**Computed substitution energy, density of states near the Fermi level and change in volume per atom, point defects in crystals that contain oxygen**

The table below lists the substitution energy, density of states near the Fermi level and change in volume per atom of 8 point defects in crystals that contain oxygen, which I calculated with r2SCAN+rVV10 in the unnamed code.

\begin{tabular}{lrrrrr}
\hline
crystal & crystal structure & defect & substitution energy (eV) & DOS within 0.4 eV of the Fermi level (states/eV per atom) & change in volume (\%) \\
\hline
SrCu2O3 & Cmmm & N-doped, cell of 36 atoms & 3.6 & 0.3 & 0.2 \\
SnO & P4/nmm & Br-doped, cell of 32 atoms & 4.0 & 0.1 & 9.0 \\
IrO2 & P4\_2/mnm & V-doped, cell of 24 atoms & -5.1 & 0.4 & -0.8 \\
TaWO4 & P-42\_1m & F-doped, cell of 24 atoms & 0.3 & 0.3 & 1.0 \\
VO2 & P4\_2/mnm & Pb-doped, cell of 24 atoms & 5.6 & 0.3 & 5.3 \\
NaTiO2 & R3m & Co-doped, cell of 28 atoms & 2.3 & 0.2 & 0.8 \\
Sr2RuO4 & I4/mmm & P-doped, cell of 35 atoms & 5.6 & 0.6 & 3.4 \\
RuO2 & P4\_2/mnm & Ag-doped, cell of 24 atoms & 3.0 & 0.5 & 2.3 \\
\hline
\end{tabular}

As a rule in this table, a higher substitution energy goes together with a larger change in volume per atom. An exception is N-doped SrCu2O3: its substitution energy is higher than that of F-doped TaWO4 (3.6 eV against 0.3 eV), yet its change in volume per atom is smaller (0.2 % against 1.0 %). The defects are neutral, and their energies are for atoms exchanged with the pure elements.